Formation energy, maximum atomic spin moment and volume per atom of crystals that contain oxygen

Below are formation energy, maximum atomic spin moment and volume per atom of 9 crystals that contain oxygen. We calculated them with VASP 6.6.1 at the PBE+U level. Mean atomic masses were not calculated. They were taken from the formulas.

```
crystal               formation energy (eV/atom)  max. spin moment of an atom (μB)  mean atomic mass (u)  volume per atom (Å³)
CsNbV3O9 (Pmn2_1)                          -2.61                              1.08                 37.33                 13.63
Mg5ZrCr4O15 (Pmm2)                         -2.40                              2.12                 26.43                 12.85
Co3BSbO7 (Cm)                              -1.72                              2.72                 35.11                 12.13
Co2AgP2O8 (P2_1/c)                         -2.00                              2.76                 31.98                 12.38
V4Cr2Co3O18 (P-1)                          -1.95                              2.90                 28.61                 11.23
Sr2Mn2GeO7 (P-42_1m)                       -2.42                              3.86                 39.14                 15.51
Ba5Fe2SbO10 (I4/mmm)                       -2.43                              4.13                 60.01                 16.79
Ba4Fe6ReO16 (C2)                           -2.25                              4.19                 49.13                 19.69
V2Al2Fe2O9 (P2)                            -2.35                              4.30                 27.44                 12.87
```

Of all entries, Ba4Fe6ReO16 has the largest volume per atom, 19.69 Å³. V4Cr2Co3O18 has the smallest one, 11.23 Å³. The volume per atom tends to follow the mean atomic mass. Higher values of one mostly come with higher values of the other. An example against the trend: Co3BSbO7 has a mean atomic mass of 35.11 u, V2Al2Fe2O9 one of 27.44 u. The volume per atom of Co3BSbO7 is 12.13 Å³, which is smaller than 12.87 Å³ for V2Al2Fe2O9. The tendency also fails for V4Cr2Co3O18 and Mg5ZrCr4O15. V4Cr2Co3O18 has a higher mean atomic mass than Mg5ZrCr4O15 (28.61 u vs. 26.43 u). Its volume per atom, however, is smaller than that of Mg5ZrCr4O15 (11.23 Å³ vs. 12.85 Å³).